For 18 crystals that contain phosphorus, we calculated the density and mean nearest-neighbour distance with MACE-MPA-0+D3(BJ), using MACE. The results are collected in the following table. The mean atomic mass in the table is not a calculated result. It follows directly from the formula.

```
crystal             mean atomic mass (u)  density (g/cm³)  mean nearest-neighbour distance (Å)
GaIn5Sb3AsP2 (Pm)                   95.5              5.4                               2.6129
AlIn3As2P2 (Pmm2)                   72.9              4.7                               2.5013
Hg2GeSnAs3P (P1)                   106.0              6.9                               2.4575
AlGa3In4As2P6 (Pm)                  64.4              4.5                               2.4431
Ga6As5P (Cm)                        68.7              5.1                               2.4134
Al3Ga2As3P2 (Cm)                    50.7              3.9                               2.3868
MgCdGe2P4 (I-4)                     50.7              3.8                               2.3800
LiPSe2 (Cm)                         49.0              4.2                               2.3586
Al2Ga3P5 (Cm)                       41.8              3.4                               2.3552
NaSbP2Se6 (C2)                      68.1              4.4                               2.3434
In3AsPN (Cm)                        77.4              5.7                               2.3163
Be2SiGeAs3P (P1)                    46.8              4.2                               2.2146
Be2SiGeAsP3 (P1)                    35.8              3.5                               2.1836
Ga2PN (Pm)                          46.1              5.0                               2.0743
CdAgPO4 (Cmcm)                      45.0              5.9                               1.7682
BaNa2MgPNO8 (P3)                    27.2              3.7                               1.7288
InCuP2O6 (C2)                       33.6              4.2                               1.6737
AlPO4 (I-4)                         20.3              2.2                               1.5729
```

Crystals with a larger mean nearest-neighbour distance mostly have a higher mean atomic mass as well. An exception: Al3Ga2As3P2 has a mean nearest-neighbour distance of 2.3868 Å and In3AsPN one of 2.3163 Å, so the mean nearest-neighbour distance of Al3Ga2As3P2 is larger. Even so, the mean atomic mass of Al3Ga2As3P2 (50.7 u) is lower than that of In3AsPN (77.4 u).